### Computed mean nearest-neighbour distance and band gap for crystals that contain lead

Here we have 11 crystals that contain lead. For each one, the mean nearest-neighbour distance and band gap were calculated with rVV10 in the unnamed plane-wave code.

| crystal | mean nearest-neighbour distance (Å) | band gap (eV) |
|---|---|---|
| Pb2SeS (P4mm) | 2.9992 | 0.35 |
| PbO (Pmn2_1) | 2.2758 | 1.64 |
| GePbF4 (P2_1) | 2.1128 | 3.71 |
| CdPbS2 (P-6m2) | 2.6219 | 0.00 |
| PbSe (Cmcm) | 2.8788 | 0.71 |
| PbP (C2/m) | 2.5402 | 0.00 |
| ZnPb2Cl6 (I4/mmm) | 2.6784 | 2.12 |
| HgPbTe2 (P3m1) | 2.9509 | 0.22 |
| PbO (Pbcm) | 2.2839 | 1.85 |
| Ge3Sn2Pb3Te2Se6 (Cm) | 2.7656 | 0.74 |
| Si4Ge4Pb3C3 (R3m) | 2.2711 | 0.00 |

Sorting by mean nearest-neighbour distance does not sort the band gap. The two look unrelated in this set of crystals. In the table, Pb2SeS has the largest mean nearest-neighbour distance. That value is 2.9992 Å. At the other end sits GePbF4, with 2.1128 Å. Compare PbO (Pbcm) and Si4Ge4Pb3C3. Their mean nearest-neighbour distance is nearly the same, 2.2839 Å and 2.2711 Å. Their band gap is clearly different, 1.85 eV and 0.00 eV.